The shear modulus and minimum optical phonon frequency of 6 crystals that contain nitrogen were calculated with PET-OMat-S, using UPET 0.3.1, and are collected in the table.

| crystal | shear modulus (GPa) | min. optical phonon at Γ (cm⁻¹) |
|---|---|---|
| GaBN2 (R3m) | 121.24 | 261 |
| AlWN2 (P-3m1) | 198.61 | 205 |
| ZnCN2 (R-3m) | 31.56 | 154 |
| HfMoN2 (Imm2) | 154.43 | 104 |
| Hf3V5N8 (Pmm2) | 140.49 | 90 |
| TiNb5CN5 (P4mm) | 103.88 | 50 |

The extremes of minimum optical phonon frequency are GaBN2 with 261 cm⁻¹ and TiNb5CN5 with 50 cm⁻¹. No consistent trend connects the shear modulus with the minimum optical phonon frequency in the table.